**Computed Poisson's ratio, shear modulus and transverse speed of sound of crystals of space group Cm that contain oxygen**

For 15 crystals of space group Cm that contain oxygen, the table gives the Poisson's ratio, shear modulus and transverse speed of sound that MACE 0.3.16 yields at the MACE-MPA-0 level.

| crystal | Poisson's ratio | shear modulus (GPa) | transverse speed of sound (km/s) |
|---|---|---|---|
| Mg3CdO4 | 0.34 | 39 | 3.1 |
| ZrHfNb2O8 | 0.39 | 34 | 2.4 |
| Si4GeSn2PbO16 | 0.26 | 111 | 4.3 |
| HfSiN2O | 0.25 | 59 | 3.2 |
| Sc3AlO6 | 0.32 | 55 | 4.0 |
| MgBeO2 | 0.31 | 62 | 4.7 |
| MgMnSO | 0.39 | 21 | 2.5 |
| ZrSiN2O | 0.26 | 51 | 3.7 |
| Mg2ZnCd5O8 | 0.38 | 26 | 2.2 |
| LaTa2AlO8 | 0.41 | 25 | 2.0 |
| Y2ZrSiO7 | 0.34 | 38 | 3.0 |
| TiSiN2O | 0.26 | 56 | 4.3 |
| YAs3O8 | 0.12 | 72 | 3.7 |
| MgZn6CdO8 | 0.37 | 35 | 2.6 |
| Y2ZrHfO7 | 0.37 | 29 | 2.4 |

The Poisson's ratio reaches its maximum for LaTa2AlO8 (0.41) and its minimum for YAs3O8 (0.12). A higher Poisson's ratio tends to go with a lower shear modulus in this set. An exception is Si4GeSn2PbO16, whose Poisson's ratio of 0.26 is higher than that of HfSiN2O (0.25), while its shear modulus, 111 GPa, is higher than that of HfSiN2O, 59 GPa. A similar exception appears for MgBeO2 and ZrSiN2O: the Poisson's ratio of MgBeO2 is higher than that of ZrSiN2O (0.31 against 0.26), but the shear modulus of MgBeO2 is higher (62 GPa against 51 GPa). The 3 crystals that contain nitrogen have a mean Poisson's ratio of 0.26, the others one of 0.33.